**Boron-doped crystals that contain carbon: maximum gap near the Fermi level, distance to the site's neighbours and change in volume per atom**

This record gives calculated maximum gap near the Fermi level, distance to the site's neighbours and change in volume per atom for 12 boron-doped crystals that contain carbon. The calculations were run in tblite 0.8.0 with GFN1-xTB.

```
crystal  crystal structure                                                              defect  max. gap near the Fermi level (eV)  mean distance to neighbours (Å)  change in volume (%)
C                   I4/mmm                                           B-doped, cell of 32 atoms                                 5.5                           1.5936                   0.9
SiC7                 P-42m    B-doped, −1% biaxial strain in the (001) plane, cell of 32 atoms                                 5.0                           1.6112                  -2.6
GeC7                 P-43m                                           B-doped, cell of 64 atoms                                 4.6                           1.6156                  -2.6
GeC                 P6_3mc                                           B-doped, cell of 36 atoms                                 3.0                           1.7501                  -3.0
Si3C5                P-43m                                           B-doped, cell of 32 atoms                                 1.9                           1.7511                  -2.9
Ge3C5                P-43m                                           B-doped, cell of 64 atoms                                 2.4                           1.7538                  -1.7
Si4SnC5                R3m                                           B-doped, cell of 40 atoms                                 1.9                           1.9725                   1.1
SiC                 Cmc2_1  B-doped, +2% biaxial strain in the (11-20) plane, cell of 32 atoms                                 1.8                           2.0011                   0.6
Si4GeC5                 Cm                                           B-doped, cell of 30 atoms                                 1.8                           2.0102                   1.4
Si7SnC8                 Cm                                           B-doped, cell of 32 atoms                                 1.7                           2.0212                   1.3
Si5SnC6                 R3                                           B-doped, cell of 24 atoms                                 2.4                           2.0294                   1.9
SiGe5C6               P31m                                           B-doped, cell of 36 atoms                                 3.2                           2.0499                   1.1
```

In most cases, the crystals with the larger distance to the site's neighbours also showed the larger change in volume per atom. Against the tendency, B-doped Si3C5 shows a larger distance to the site's neighbours than B-doped C (1.7511 Å vs. 1.5936 Å), while its change in volume per atom is smaller (-2.9 % vs. 0.9 %). The distance to the site's neighbours of B-doped C (1.5936 Å) was close to that of B-doped SiC7 (1.6112 Å), while the change in volume per atom differed markedly, at 0.9 % and -2.6 %.